## Effective electron mass, effective hole mass and minimum direct gap of crystals that contain indium, calculated values

The table lists the effective electron mass, effective hole mass and minimum direct gap of 17 crystals that contain indium, calculated with r2SCAN in VASP 6.6.1. The calculations start from structures previously relaxed with PBEsol. The mean atomic mass is not a calculated result but follows directly from the chemical formula.

```
crystal	electron mass (mₑ)	mean atomic mass (u)	hole mass (mₑ)	minimum direct gap (eV)
In4Te2SeS (Cm)	0.207	103.19	0.239	0.6
ZnIn2Te2Se2 (C2)	0.137	101.17	0.214	1.1
In2PBr (Pmn2_1)	0.384	85.13	0.424	1.5
In3AsP2 (Imm2)	0.054	80.22	0.126	0.7
AlGaInAs3 (Imm2)	0.070	72.72	0.147	1.0
Ga3In2As3P2 (Imm2)	0.062	72.55	0.134	0.8
GaInBi2O6 (P-6m2)	0.403	69.85	1.314	2.3
InBSbP (P3m1)	0.264	69.59	0.191	0.7
AlIn2AsP2 (Cm)	0.108	65.58	0.226	1.5
GaInP2 (R3m)	0.115	61.62	0.209	1.1
Y5InN6 (P2/m)	0.279	53.62	0.452	1.1
InGaZnO4 (R3m)	0.221	44.85	1.199	1.7
AlGaInN3 (P3m1)	0.179	42.26	0.647	1.1
ScInO3 (C2/m)	0.440	41.55	2.748	3.6
Sc2GaInN4 (R-3m)	0.621	41.31	0.629	2.7
Sc3GaInN5 (Cm)	0.475	38.94	0.528	1.8
Sc2GaInO6 (P-3m1)	0.314	37.04	0.775	2.7
```

A larger effective hole mass is, in most cases, accompanied by a larger minimum direct gap. Compared with AlGaInAs3, In4Te2SeS has a larger effective hole mass (0.239 mₑ against 0.147 mₑ) but a smaller minimum direct gap (0.6 eV against 1.0 eV), contrary to the trend. A second exception is found for Y5InN6 and AlIn2AsP2. Y5InN6 has the larger effective hole mass of the two (0.452 mₑ against 0.226 mₑ), yet its minimum direct gap is smaller than that of AlIn2AsP2 (1.1 eV against 1.5 eV).